## Point defects in crystals that contain aluminium, maximum atomic spin moment and density of states near the Fermi level

The table lists the maximum atomic spin moment and density of states near the Fermi level of 7 point defects in crystals that contain aluminium, calculated with PBEsol in Quantum ESPRESSO. The geometries come from an earlier relaxation with PBE.

| crystal | crystal structure | defect | max. spin moment of an atom (μB) | DOS within 0.4 eV of the Fermi level (states/eV per atom) |
|---|---|---|---|---|
| Al2CoRh | P4/mmm | 25% Zn | 0.356 | 0.463 |
| TiCrAlC | P6_3mc | Zr-doped, cell of 32 atoms | 0.080 | 0.574 |
| Al4Co | R-3m | 25% Mn | 2.688 | 0.520 |
| AlFeCo2 | P4/mmm | 25% Ge | 2.869 | 0.497 |
| Al2CoCu | P4/mmm | 25% Ru | 0.080 | 0.405 |
| Al6Co3AgRu2 | P-3m1 | 16.7% Cd | 0.631 | 0.617 |
| Zn2Al3Ni5 | P4/mmm | 20% Fe | 2.507 | 0.560 |

Sorting by the maximum atomic spin moment does not give any clear pattern in the density of states near the Fermi level.